## Calculated defect formation energy and density of states near the Fermi level of hydrogen interstitials in crystals that contain carbon

For 8 hydrogen interstitials in crystals that contain carbon we ran PBE calculations in Quantum ESPRESSO. The table shows the resulting defect formation energy and density of states near the Fermi level.

```
crystal  crystal structure                            defect  defect formation energy (eV)  DOS within 0.4 eV of the Fermi level (states/eV per atom)
WSiC2               P6_3mc  H interstitial, cell of 33 atoms                         −0.14                                                        0.4
Ta3CN2               P-6m2  H interstitial, cell of 25 atoms                          0.01                                                        0.3
LaC2                I4/mmm  H interstitial, cell of 25 atoms                          0.37                                                        0.3
MoC                WC type  H interstitial, cell of 37 atoms                          0.62                                                        0.2
Ti2SnC            P6_3/mmc  H interstitial, cell of 33 atoms                          0.69                                                        0.5
HfC              rock salt  H interstitial, cell of 33 atoms                          0.85                                                        0.1
TiVCN                  R3m  H interstitial, cell of 29 atoms                          1.56                                                        0.4
ZrTaCN                 R3m  H interstitial, cell of 29 atoms                          1.59                                                        0.3
```

The highest defect formation energy in the table belongs to the H interstitial in ZrTaCN (1.59 eV). The lowest defect formation energy belongs to the H interstitial in WSiC2 (−0.14 eV). We do not see any clear link between density of states near the Fermi level and defect formation energy for these crystals. Averaged over the 3 crystals that contain nitrogen, the defect formation energy is 1.05 eV, compared with 0.48 eV for the rest. We consider neutral defects only, with energies for atoms exchanged with the pure elements.